# Calculated product of resistivity and mean free path, Poisson's ratio and mean nearest-neighbour distance of crystals of space group Cmmm

For 9 crystals of space group Cmmm, the table shows product of resistivity and mean free path, Poisson's ratio and mean nearest-neighbour distance. These are results of PBEsol calculations run in VASP 6.6.1.

| crystal | resistivity × mean free path (×10⁻¹⁶ Ω m²) | Poisson's ratio | mean nearest-neighbour distance (Å) |
|---|---|---|---|
| Al3CuRu2 | 15.52 | 0.2683 | 2.53 |
| TaCo2Mo | 6.04 | 0.3554 | 2.62 |
| TiCo2Mo | 6.26 | 0.3691 | 2.57 |
| Nb3Cu | 8.04 | 0.3691 | 2.69 |
| TiMo3 | 6.73 | 0.3217 | 2.69 |
| TaW3 | 10.08 | 0.3058 | 2.73 |
| AlMo | 7.41 | 0.3060 | 2.68 |
| NbMoSi4 | 17.42 | 0.1832 | 2.64 |
| NbWMo2 | 8.37 | 0.3073 | 2.71 |

As a rule, though with exceptions, a crystal with a higher Poisson's ratio here has a smaller product of resistivity and mean free path. Nb3Cu goes against this. Its Poisson's ratio is higher than that of TiMo3 (0.3691 against 0.3217), yet its product of resistivity and mean free path is larger (8.04 ×10⁻¹⁶ Ω m² against 6.73 ×10⁻¹⁶ Ω m²).